# Band gaps in crystals that contain hafnium, computed values

Here you find calculated band gaps for 9 crystals that contain hafnium. The method is revPBE, and the program is ABINIT 10.8.3. We did not relax the structures with the same method. The relaxation was done before, with PBE. No calculation is needed for the mean atomic mass. The formula gives it.

| crystal | band gap (eV) | mean atomic mass (u) |
|---|---|---|
| HfTi3CN3 (R3m) | 0.00 | 47.0 |
| RbHf2AlS4O2 (Cmmm) | 0.67 | 63.0 |
| HfPbO3 (Amm2) | 2.78 | 86.7 |
| Zr2HfTi3H6 (Pm) | 0.00 | 42.5 |
| BaCaHf2O6 (P4/mmm) | 3.76 | 63.0 |
| RbHf2AlO6 (P4/mmm) | 2.58 | 56.5 |
| HfSi2SnO8 (I-4m2) | 2.61 | 40.1 |
| ZrHf3O8 (C2/m) | 3.79 | 62.9 |
| ZrHfSi2 (Pmmm) | 0.00 | 81.5 |

Mean atomic mass and band gap seem unrelated in this set of crystals. Neither follows the other in a clear way. For RbHf2AlS4O2 and ZrHf3O8, the mean atomic mass is close: 63.0 u versus 62.9 u. The band gap is not close: 0.67 eV versus 3.79 eV.